Calculated extinction coefficient at 193 nm, median optical transition energy and refractive index at 589 nm of crystals of four elements

The table lists the extinction coefficient at 193 nm, median optical transition energy and refractive index at 589 nm of 13 crystals of four elements. All values were calculated with r2SCAN (shifted to the HSE06 gap) in VASP 6.6.1.

| crystal | structure | extinction coefficient at 193 nm | median optical transition energy (eV) | refractive index at 589 nm |
|---|---|---|---|---|
| SrCaSn2O6 | P4/mmm | 0.2 | 10.47 | 1.89 |
| BaSrAs2O6 | Cm | 0.5 | 9.03 | 2.17 |
| Ba2HfTiO6 | P4/mmm | 0.5 | 9.37 | 2.20 |
| YScC3N6 | Cm | 1.3 | 7.84 | 2.23 |
| Li2GaInS4 | I-42m | 1.1 | 7.66 | 2.25 |
| CsMg4AsN2 | P4/mmm | 1.7 | 5.28 | 2.51 |
| GaInAg2S4 | I-42m | 1.4 | 6.68 | 2.59 |
| BaSrBi2O6 | Cm | 0.9 | 4.90 | 2.64 |
| MgAg2GeSe4 | I-4 | 1.3 | 5.67 | 2.94 |
| In4Cu4Se5S3 | Imm2 | 1.8 | 5.14 | 3.04 |
| Sc2In2As3F3 | C2 | 1.5 | 3.52 | 3.83 |
| ZnBeSn2As4 | I-42m | 2.7 | 4.22 | 4.06 |
| ZnIn2SnSb4 | I-42m | 2.3 | 3.22 | 4.10 |

Crystals with a higher extinction coefficient at 193 nm mostly have a higher refractive index at 589 nm. One exception is CsMg4AsN2. It has a higher extinction coefficient at 193 nm than MgAg2GeSe4 (1.7 against 1.3), but a lower refractive index at 589 nm (2.51 against 2.94). Among the crystals, 4 contain oxygen. On average, their extinction coefficient at 193 nm is 0.5. The remaining crystals average 1.7. The largest value of the extinction coefficient at 193 nm is 2.7, for ZnBeSn2As4. The smallest is 0.2, for SrCaSn2O6.

These calculations do not show whether all of these crystals can be made. Some exist only on paper.